**Computed values for films with (110) faces: ionisation energy, band gap and electron affinity**

Calculations with PBEsol+D3 in SIESTA 5.4.2 give the ionisation energy, band gap and electron affinity for each of the 6 films with (110) faces in the table. The geometry of each crystal was taken from a previous relaxation with PBE.

| crystal | crystal structure | film | ionisation energy (eV) | band gap (eV) | electron affinity (eV) |
|---|---|---|---|---|---|
| AlN(110) | zinc blende | 7.8 Å | 5.52 | 2.28 | 3.24 |
| SiC(110) | zinc blende | 15.5 Å, H-capped | 5.02 | 1.56 | 3.46 |
| Ga2InP3(110) | Cmc2_1 | 7.8 Å | 5.40 | 1.74 | 3.66 |
| AlSb(110) | zinc blende | 13.2 Å | 4.71 | 0.67 | 4.04 |
| InP(110) | zinc blende | 16.9 Å | 5.12 | 0.93 | 4.19 |
| AlAs(110) | zinc blende | 10.1 Å | 5.27 | 0.77 | 4.51 |

The electron affinity mostly runs against the band gap: crystals with a larger band gap generally show a smaller electron affinity. The trend does not hold for Ga2InP3(110) and SiC(110). Although Ga2InP3(110) has the larger band gap, 1.74 eV compared with 1.56 eV, its electron affinity of 3.66 eV is larger than that of SiC(110), 3.46 eV.